In this experiment 15 crystals that contain oxygen were calculated with HSEsol in VASP, and their band gaps are set out below. Geometries were taken from a prior relaxation with r2SCAN. Mean atomic masses were obtained from the formulae rather than computed.

```
crystal              mean atomic mass (u)  band gap (eV)
Au6AsPO8 (P23)                         88           0.00
Mg3Sc2Al3InO12 (Cm)                    26           5.27
SrO2 (Cmcm)                            40           4.33
SrZrO3 (Imma)                          45           2.63
Tl3AsO3 (R3m)                         105           1.87
KTi2BiO6 (I-42m)                       44           3.49
La3VO6 (P-62m)                         56           2.04
NbPb2O4 (I4/mmm)                       82           0.00
V2CdO6 (Fm-3m)                         34           0.88
La6TiVO12 (P-62m)                      56           0.00
Al2SiO5 (P-1)                          20           7.63
TiGeO4 (Cmmm)                          31           2.75
Ta3NbO10 (Pm)                          57           4.21
CsLaGe2O6 (P4/mmm)                     51           0.95
WS2O (P4/mmm)                          66           0.00
```

Sorting the table by mean atomic mass shows the band gap decreasing for the most part. The tendency fails for Ta3NbO10 relative to V2CdO6: the mean atomic mass is higher for Ta3NbO10 (57 u, as against 34 u), whereas the band gap is larger (4.21 eV, as against 0.88 eV). For La6TiVO12 and Ta3NbO10 the mean atomic mass is nearly equal (56 u, 57 u), while the band gap differs markedly (0.00 eV, 4.21 eV).

Calculations of this kind do not show whether all of these crystals can be made, and some of them exist only on paper.